**Table: bulk modulus, band gap and volume per atom for crystals of space group Pmm2**

The bulk modulus, band gap and volume per atom of 14 crystals of space group Pmm2 follow, all computed in GPAW 26.7.0 with PBEsol.

| crystal | bulk modulus (GPa) | band gap (eV) | volume per atom (Å³) |
|---|---|---|---|
| Hg4TeSe3 | 49 | 0.0 | 30.37 |
| SrCdAsBr | 20 | 0.0 | 29.84 |
| Cd4TeS3 | 56 | 0.4 | 26.66 |
| AlGaSbAs | 61 | 0.2 | 25.83 |
| Al8BiAs7 | 68 | 0.5 | 23.94 |
| GaAl3As4 | 72 | 1.3 | 22.98 |
| LiScTeS | 55 | 0.0 | 21.68 |
| SiGe | 82 | 0.3 | 21.44 |
| AlBSbAs | 81 | 0.0 | 20.50 |
| Si11Ge | 92 | 0.4 | 20.34 |
| ScCuTeO | 82 | 0.0 | 17.62 |
| SrTi2PbO6 | 127 | 2.0 | 12.16 |
| TiNbN2 | 303 | 0.0 | 10.08 |
| NbVN2 | 338 | 0.0 | 9.56 |

The bulk modulus ranges from 20 GPa for SrCdAsBr to 338 GPa for NbVN2. Sorting by volume per atom roughly reverses the order by bulk modulus: the larger the volume per atom, the lower the bulk modulus, on the whole. Exceptions exist, among them AlGaSbAs and LiScTeS. The volume per atom of AlGaSbAs is larger (25.83 Å³ versus 21.68 Å³), while its bulk modulus is higher (61 GPa versus 55 GPa).

Band gaps from PBEsol usually come out smaller than measured ones.